Point defects in crystals that contain selenium: defect formation energy and maximum gap near the Fermi level

The table gives calculated defect formation energy and maximum gap near the Fermi level for 9 point defects in crystals that contain selenium. The calculations were done in GPAW at the PBE+D3(BJ) level.

| crystal | crystal structure | defect | defect formation energy (eV) | max. gap near the Fermi level (eV) |
|---|---|---|---|---|
| Zr2SeS3 | P-3m1 | Zr vacancy (site 2 of 3), cell of 35 atoms | 7.17 | 0.37 |
| Ga8Se7S | P3m1 | Se vacancy (site 7 of 7), cell of 47 atoms | 2.77 | 0.37 |
| WMo3Se2S6 | P3m1 | S vacancy (site 4 of 6), cell of 35 atoms | 3.34 | 0.27 |
| WSe2 | P6_3/mmc | W vacancy, −3% biaxial strain in the (0001) plane, cell of 23 atoms | 3.07 | 0.24 |
| Mo2Se3S | P3m1 | H interstitial, cell of 25 atoms | 0.94 | 0.42 |
| Ga3InSe4 | P3m1 | Se interstitial, cell of 33 atoms | 0.50 | 0.42 |
| Mo2SeS3 | P-3m1 | S-on-Se antisite, cell of 36 atoms | −0.58 | 0.58 |
| WSeS | P-3m1 | S vacancy (site 1 of 2), cell of 35 atoms | 3.72 | 0.27 |
| W4SeS7 | Pm | S vacancy (site 1 of 7), cell of 23 atoms | 3.57 | 0.34 |

In general, the maximum gap near the Fermi level goes down as the defect formation energy goes up, although not in every case. The Zr vacancy in Zr2SeS3 and the W vacancy in WSe2 depart from this pattern. The defect formation energy is higher for the Zr vacancy in Zr2SeS3 (7.17 eV) than for the W vacancy in WSe2 (3.07 eV), yet the maximum gap near the Fermi level of the Zr vacancy in Zr2SeS3, at 0.37 eV, is larger than the 0.24 eV found for the W vacancy in WSe2. The defect energies are for neutral defects, where atoms are exchanged with the pure elements.